Here we gather the calculated formation energy and Drude plasma energy of 6 crystals of three elements. Every value was obtained with PBEsol using VASP 6.6.1.

| crystal | structure | formation energy (eV/atom) | Drude plasma energy (eV) |
|---|---|---|---|
| Ta2NbC3 | P-3m1 | -0.66 | 7.54 |
| Sr2CaHg3 | P-3m1 | -0.59 | 4.86 |
| TaCo2Rh | P4/mmm | -0.37 | 4.64 |
| NiPdPb | P4/nmm | -0.03 | 4.37 |
| NiPt2Re | P4/mmm | 0.11 | 6.15 |
| CoRu2Mo | P-6m2 | 0.14 | 6.30 |

The formation energy ranges from -0.66 eV/atom for Ta2NbC3 up to 0.14 eV/atom for CoRu2Mo, so these two crystals mark the lowest and the highest formation energy in the table. The formation energy does not appear to follow the Drude plasma energy in any clear way for these crystals.